**Computed minimum direct gap, Debye temperature and formation energy across crystals that contain arsenic**

This table summarizes minimum direct gap, Debye temperature and formation energy of 10 crystals that contain arsenic, as computed at the HSE06 level with VASP.

```
crystal,structure,minimum direct gap (eV),elastic Debye temperature (K),formation energy (eV/atom)
Al4GaAs3N2,I-4m2,1.88,481.39,-0.52
CaMg2AsP,P3m1,2.81,445.62,-1.07
Al4GaAs3P2,I-4m2,2.30,437.00,-0.62
SrMg2AsP,P3m1,2.64,400.41,-1.09
NbRuAs,half-Heusler,2.55,397.34,-0.74
MgSiAs2,I-42d,1.84,349.73,-0.41
Al4GaSb2As3,I-4m2,1.41,344.24,-0.46
Ga2CdSiAs4,I-42m,1.18,329.83,-0.33
Mg2SiSnAs4,I-4,1.91,302.04,-0.41
CsZnAs,P-6m2,1.13,221.64,-0.52
```

The highest Debye temperature in the table belongs to Al4GaAs3N2 (481.39 K), the lowest to CsZnAs (221.64 K). A higher Debye temperature mostly goes with a larger minimum direct gap, though not in every case. For Al4GaAs3N2 and SrMg2AsP, the trend is reversed: 481.39 K against 400.41 K in Debye temperature, but 1.88 eV against 2.64 eV in minimum direct gap, so the minimum direct gap of Al4GaAs3N2 is smaller. Among the 3 crystals that contain phosphorus, the mean Debye temperature is 427.68 K. For all others it is 346.60 K.